**Computed distance to the site's neighbours, change in volume per atom and substitution energy for tantalum-doped crystals that contain aluminium**

The table gives the distance to the site's neighbours, change in volume per atom and substitution energy calculated for 7 tantalum-doped crystals that contain aluminium. The calculations were performed with UPET 0.3.1 at the PET-OMat-S level.

```
crystal     crystal structure                      defect  mean distance to neighbours (Å)  change in volume (%)  substitution energy (eV)
BaHfAl4                 F-43m  Ta-doped, cell of 24 atoms                             3.32                  -1.1                      1.43
LiZrAlPd                F-43m  Ta-doped, cell of 32 atoms                             2.70                  -0.9                      1.36
Zr2AlRh4Pb               R-3m  Ta-doped, cell of 32 atoms                             2.66                  -0.3                      1.01
TiAl2                I4_1/amd  Ta-doped, cell of 24 atoms                             2.84                   0.2                      0.56
TiNbAl5Cu              P4/mmm  Ta-doped, cell of 32 atoms                             2.85                   0.1                      0.34
NbAlO4                   C2/m  Ta-doped, cell of 36 atoms                             2.03                  -0.2                     -1.07
AlRu2Mo               Heusler  Ta-doped, cell of 32 atoms                             2.66                   0.5                     -1.71
```

The substitution energy ranges from -1.71 eV for Ta-doped AlRu2Mo to 1.43 eV for Ta-doped BaHfAl4. A higher substitution energy is generally accompanied by a smaller change in volume per atom, although the trend is not strict. An exception is found for Ta-doped TiAl2 and Ta-doped NbAlO4. The substitution energy of Ta-doped TiAl2 is higher (0.56 eV against -1.07 eV), yet its change in volume per atom is larger (0.2 % against -0.2 %). Only neutral defects are treated here. Their energies are referenced to the pure elements, with which atoms are exchanged.